Calculations with PBEsol, performed in VASP, provide the work function, surface energy and density of states near the Fermi level of the 6 films with (100) faces tabulated below.

| crystal | crystal structure | film | work function (eV) | surface energy (J/m²) | DOS within 0.2 eV of the Fermi level (states/eV per atom) |
|---|---|---|---|---|---|
| PrSbTe(100) | P4/nmm | 4.3 Å | 4.86 | 0.65 | 2.21 |
| TiRuO4(100) | Cmmm | 6.5 Å | 5.77 | 0.98 | 0.68 |
| AlCu(100) | C2/m | 3.9 Å | 4.42 | 1.53 | 0.48 |
| Cu2Pt(100) | I4/mmm | 6.9 Å | 4.68 | 2.09 | 0.48 |
| Al3Ni2Ru(100) | Cmmm | 6.1 Å | 4.87 | 2.14 | 0.62 |
| Hf2SiC(100) | Pmn2_1 | 9.6 Å | 4.09 | 2.25 | 0.39 |

Ordering the crystals by surface energy shows that the density of states near the Fermi level mostly runs the other way. Those with a higher surface energy usually have a lower density of states near the Fermi level. Against this tendency, Al3Ni2Ru(100) has a higher surface energy than AlCu(100) (2.14 J/m² and 1.53 J/m²) but a higher density of states near the Fermi level (0.62 states/eV per atom and 0.48 states/eV per atom). Among the entries, Hf2SiC(100) has the highest surface energy, at 2.25 J/m², and PrSbTe(100) has the lowest surface energy, at 0.65 J/m².